For 7 point defects in crystals that contain copper, the maximum shift of a host atom and defect formation energy were obtained from PBEsol calculations in VASP and are collected in the following table.

| crystal | crystal structure | defect | max. shift of a host atom (Å) | defect formation energy (eV) |
|---|---|---|---|---|
| CrCuS2 | R3m | S-on-Cu antisite, cell of 28 atoms | 1.014 | 1.562 |
| Cu6PtRh | P-6m2 | Rh-on-Cu antisite (site 1 of 2), cell of 24 atoms | 0.056 | 0.464 |
| Na2TiCuS4 | P-6m2 | Cu-on-S antisite (next to 3 Cu), cell of 32 atoms | 0.624 | 2.980 |
| AlCoCu | P3m1 | Co-on-Al antisite, cell of 27 atoms | 0.082 | -0.313 |
| Al2CuRu | Cmmm | Ru-on-Cu antisite (next to 8 Al, 3 Cu and 3 Ru), cell of 32 atoms | 0.064 | -0.788 |
| CeCu2Si2 | I4/mmm | Cu vacancy, cell of 24 atoms | 0.096 | 1.289 |
| NaCuSe | P4/nmm | Na vacancy, cell of 23 atoms | 0.086 | 1.323 |

A higher defect formation energy is generally accompanied by a larger maximum shift of a host atom, although the trend is not strict. Contrary to this tendency, the Rh-on-Cu antisite in Cu6PtRh has a higher defect formation energy than the Co-on-Al antisite in AlCoCu (0.464 eV against -0.313 eV), while its maximum shift of a host atom is smaller (0.056 Å against 0.082 Å). The smallest maximum shift of a host atom is obtained for the Rh-on-Cu antisite in Cu6PtRh, with 0.056 Å, and the largest for the S-on-Cu antisite in CrCuS2, with 1.014 Å.

Only neutral defects are treated here. Their energies are referenced to the pure elements, with which atoms are exchanged.